# Calculated formation energy, density and maximum zone-centre phonon frequency without LO shift of crystals that contain magnesium

The entries of the following table give the formation energy, density and maximum zone-centre phonon frequency without LO shift of 13 crystals that contain magnesium, as computed with PET-OMat-S+D3(BJ) in UPET 0.3.1.

| crystal | formation energy (eV/atom) | density (g/cm³) | max. phonon at Γ, no LO shift (cm⁻¹) |
|---|---|---|---|
| MgCdSn2P4 (I-4) | −0.1895 | 4.15 | 370.8 |
| MgGeAs2 (Pna2_1) | −0.2109 | 4.16 | 299.8 |
| MgB2I8 (P-3m1) | −0.4001 | 4.14 | 531.9 |
| NaLaMg4As4 (P2/m) | −0.8293 | 3.98 | 306.5 |
| MgZnSe2 (R-3m) | −0.8357 | 5.32 | 268.8 |
| MgZn2Cd3S6 (P3m1) | −0.8590 | 4.17 | 386.0 |
| Mg3HgSe4 (P-43m) | −0.9487 | 4.58 | 301.4 |
| Mg6Te2Se3S (P3m1) | −1.1051 | 3.38 | 380.6 |
| Mg3TeSeS (P3m1) | −1.1449 | 3.22 | 377.3 |
| Mg5TeSe2S2 (R3m) | −1.2227 | 3.05 | 379.6 |
| MgB2Cl8 (P-3m1) | −1.2724 | 2.03 | 756.2 |
| Mg6TeS5 (C2) | −1.3683 | 2.53 | 355.2 |
| MgCdCl4 (P2/m) | −1.7410 | 3.25 | 300.4 |

In these crystals, a higher formation energy generally goes along with a higher density. The trend does not hold for every pair. For MgCdSn2P4 the formation energy is −0.1895 eV/atom, higher than the −0.8357 eV/atom of MgZnSe2, but the density of MgCdSn2P4 is 4.15 g/cm³, which is lower than the 5.32 g/cm³ found for MgZnSe2. Another such case concerns MgB2I8 and Mg3HgSe4. Of the two, MgB2I8 has the higher formation energy, −0.4001 eV/atom as opposed to −0.9487 eV/atom. Even so, its density is lower, with 4.14 g/cm³ for MgB2I8 and 4.58 g/cm³ for Mg3HgSe4. Separating the table into the 4 crystals that contain tellurium and the rest gives mean values of the density of 3.04 g/cm³ and 3.98 g/cm³ respectively. The density ranges from 2.03 g/cm³ for MgB2Cl8 to 5.32 g/cm³ for MgZnSe2. The formation energy is nearly identical for NaLaMg4As4 and MgZnSe2, at −0.8293 eV/atom and −0.8357 eV/atom, but their density differs markedly, being 3.98 g/cm³ and 5.32 g/cm³ respectively.